The change in volume per atom and distance to the site's neighbours shown here for 6 antimony-doped crystals are calculated values. GPAW was used, with PBEsol as the method.

```
crystal	crystal structure	defect	change in volume (%)	mean distance to neighbours (Å)
Si3Ge3N8	Pm	Sb-doped, cell of 28 atoms	3.94	2.055
Si3GeSnC3	P3m1	Sb-doped, cell of 32 atoms	2.83	2.234
SiC	P3m1	Sb-doped, cell of 40 atoms	2.12	2.058
WSiGe	I4mm	Sb-doped, cell of 27 atoms	1.94	2.732
BaCu2AsP	I4mm	Sb-doped, cell of 25 atoms	1.66	2.620
Si3Ge2Sn	P3m1	Sb-doped, cell of 24 atoms	-0.15	2.607
```

In general, the distance to the site's neighbours is smaller where the change in volume per atom is larger. This does not hold for every pair. Sb-doped WSiGe has a larger change in volume per atom than Sb-doped Si3Ge2Sn (1.94 % against -0.15 %), but a larger distance to the site's neighbours (2.732 Å against 2.607 Å). Of all crystals in the table, Sb-doped Si3Ge3N8 has the smallest distance to the site's neighbours (2.055 Å) and Sb-doped WSiGe the largest (2.732 Å).